Calculations with HSE06 in VASP provided the gap between filled and empty levels and maximum atomic spin moment of the 10 point defects in crystals that contain iron listed here. The crystal structures were relaxed beforehand with r2SCAN.

| crystal | crystal structure | defect | gap between filled and empty levels (eV) | max. spin moment of an atom (μB) |
|---|---|---|---|---|
| GaFe2AgTe4 | I-42m | Cu-doped, cell of 32 atoms | 0.00 | 3.48 |
| Nb2FePtSn2 | I-42d | Nb vacancy, cell of 23 atoms | 0.00 | 2.64 |
| CaFeSeO | Pnma | Fe vacancy, cell of 31 atoms | 1.92 | 3.92 |
| BiFeO3 | R3c | Na-doped, cell of 40 atoms | 0.00 | 4.12 |
| KFeSe2 | C2/c | Ti-doped, cell of 32 atoms | 0.70 | 3.63 |
| NbFeO4 | P2/c | H interstitial, cell of 25 atoms | 0.91 | 4.24 |
| LiLa2FeO6 | R-3 | Li interstitial, cell of 41 atoms | 1.90 | 2.79 |
| FeF3 | R-3c | Cl-doped, cell of 32 atoms | 3.26 | 4.41 |
| Ba2NbFeO6 | Fm-3m | Ta-doped, cell of 40 atoms | 2.68 | 4.24 |
| Fe2Se3O9 | P6_3/m | Fe-on-Se antisite, cell of 28 atoms | 2.60 | 4.23 |

Crystals with a larger maximum atomic spin moment mostly have a larger gap between filled and empty levels as well. The tendency fails for Na-doped BiFeO3 and the Li interstitial in LiLa2FeO6. Although Na-doped BiFeO3 has the larger maximum atomic spin moment, 4.12 μB against 2.79 μB, its gap between filled and empty levels of 0.00 eV is smaller than the 1.90 eV of the Li interstitial in LiLa2FeO6. Of the crystals listed, Cl-doped FeF3 has the largest maximum atomic spin moment (4.41 μB) and the Nb vacancy in Nb2FePtSn2 the smallest (2.64 μB). For the H interstitial in NbFeO4 and the Fe-on-Se antisite in Fe2Se3O9, the maximum atomic spin moment is 4.24 μB and 4.23 μB, nearly the same, whereas the gap between filled and empty levels is 0.91 eV and 2.60 eV.